Results for bismuth-doped crystals: maximum gap near the Fermi level and substitution energy

The maximum gap near the Fermi level and substitution energy in this table rest on calculations with r2SCAN in VASP 6.6.1 and cover 18 bismuth-doped crystals.

| crystal | crystal structure | defect | max. gap near the Fermi level (eV) | substitution energy (eV) |
|---|---|---|---|---|
| Ga3AlAs4 | P3m1 | Bi-doped, cell of 32 atoms | 0.72 | 1.4 |
| Li2Cu2TeSe | P4mm | Bi-doped, cell of 24 atoms | 0.60 | 1.5 |
| InCuSe2 | I-42d | Bi-doped, cell of 32 atoms | 0.28 | 1.6 |
| PtS | P4_2/mmc | Bi-doped, cell of 32 atoms | 0.55 | 1.6 |
| Y2CdS4 | spinel | Bi-doped, cell of 28 atoms | 1.73 | 2.3 |
| SnPb3O6 | R-3 | Bi-doped, cell of 40 atoms | 0.68 | 2.6 |
| BAs | zinc blende | Bi-doped, cell of 54 atoms | 1.29 | 2.7 |
| Zn2BeCd3S6 | P3m1 | Bi-doped, cell of 36 atoms | 1.59 | 2.9 |
| SiGe3Sn2N8 | Pm | Bi-doped, cell of 28 atoms | 0.65 | 3.4 |
| ZnAlGaS4 | I-4 | Bi-doped, cell of 35 atoms | 1.83 | 3.5 |
| Mg2ZnCdO4 | Pmm2 | Bi-doped, cell of 32 atoms | 2.08 | 3.5 |
| Mg2InCuS4 | I-42m | Bi-doped, cell of 32 atoms | 0.47 | 3.6 |
| SnSiO4 | P-42_1m | Bi-doped, cell of 24 atoms | 1.38 | 3.9 |
| TiSiC2 | P3m1 | Bi-doped, cell of 48 atoms | 1.06 | 3.9 |
| MgZn3O4 | P3m1 | Bi-doped, cell of 32 atoms | 1.66 | 6.4 |
| CaWO4 | I4_1/a | Bi-doped, cell of 48 atoms | 3.89 | 6.9 |
| LiNbO3 | R3c | Bi-doped, cell of 40 atoms | 2.46 | 7.6 |
| LaAlO3 | R-3c | Bi-doped, cell of 40 atoms | 3.34 | 9.5 |

No crystal here exceeds Bi-doped LaAlO3 in substitution energy (9.5 eV), and none falls below Bi-doped Ga3AlAs4 (1.4 eV). In most pairs of crystals, the one with the higher substitution energy also has the larger maximum gap near the Fermi level.

Against the trend, the maximum gap near the Fermi level of Bi-doped Mg2InCuS4 is smaller than that of Bi-doped Y2CdS4, 0.47 eV against 1.73 eV, although its substitution energy is higher, 3.6 eV against 2.3 eV. Averaged over the 7 crystals that contain oxygen, the substitution energy is 5.8 eV. The remaining crystals average 2.6 eV. All defects carry no charge. Their energies assume that atoms are exchanged with the pure elements.